### Table of density and mean nearest-neighbour distance for crystals of space group Pmc2_1

The table lists the density and mean nearest-neighbour distance of 12 crystals of space group Pmc2_1, calculated with LDA in SIESTA. The column of mean atomic mass derives from composition alone.

```
crystal   density (g/cm³)  mean atomic mass (u)  mean nearest-neighbour distance (Å)
FePdB2              8.726                  46.0                               1.9609
LiTeH               3.554                  45.2                               2.0542
Cu2BrCl             5.134                  60.6                               2.2929
NiPtSi2             9.811                  77.5                               2.3025
Li2BrCl             2.504                  32.3                               2.3670
TaIrSi2            12.639                 107.3                               2.4025
GaInAsP             5.113                  72.6                               2.4172
PdPtSi2            10.197                  89.4                               2.4197
PdPtSiGe           10.975                 100.6                               2.4516
PdPtGe2            11.692                 111.7                               2.4829
VWGe4               9.677                  87.6                               2.5463
Sn2SeS              5.862                  87.1                               2.6904
```

- Sn2SeS shows the largest mean nearest-neighbour distance of the set, 2.6904 Å, and FePdB2 the smallest, 1.9609 Å.
- Where the mean atomic mass is higher, the mean nearest-neighbour distance is mostly larger too.
- Compare TaIrSi2 and Sn2SeS. The mean atomic mass is higher for TaIrSi2 (107.3 u) than for Sn2SeS (87.1 u), while the mean nearest-neighbour distance is smaller for TaIrSi2 (2.4025 Å) than for Sn2SeS (2.6904 Å).
- Another case concerns FePdB2 and Li2BrCl. The mean atomic mass is higher for FePdB2 (46.0 u versus 32.3 u), and yet the mean nearest-neighbour distance of FePdB2 (1.9609 Å) is smaller than that of Li2BrCl (2.3670 Å).